### Crystals of space group Cm that contain sulfur: minimum direct gaps

Calculated minimum direct gaps of 10 crystals of space group Cm that contain sulfur (HSE06@PBE, GPAW). Structures were relaxed beforehand with r2SCAN+D3(BJ). Unlike the other columns, the mean atomic mass is taken from the formula.

| crystal | mean atomic mass (u) | minimum direct gap (eV) |
|---|---|---|
| Al6Se5S | 49 | 2.07 |
| Mo4Se3S5 | 65 | 1.80 |
| Ga4TeSeS2 | 69 | 1.70 |
| Ga4In2Se3S3 | 70 | 1.73 |
| PtSn3Se2S6 | 75 | 1.41 |
| SnSeS | 77 | 1.46 |
| Sn2Se3S | 84 | 1.63 |
| In4Se3S | 91 | 1.13 |
| In3TeSeS | 97 | 1.11 |
| W4TeSe6S | 114 | 1.67 |

Al6Se5S has the largest minimum direct gap (2.07 eV), In3TeSeS the smallest minimum direct gap (1.11 eV). A higher mean atomic mass tends to go with a smaller minimum direct gap, with some exceptions. W4TeSe6S is an exception: its mean atomic mass is higher than that of PtSn3Se2S6 (114 u against 75 u), yet its minimum direct gap is larger (1.67 eV against 1.41 eV). Averaged over the 3 crystals that contain indium, the minimum direct gap is 1.32 eV. Over the others it is 1.68 eV.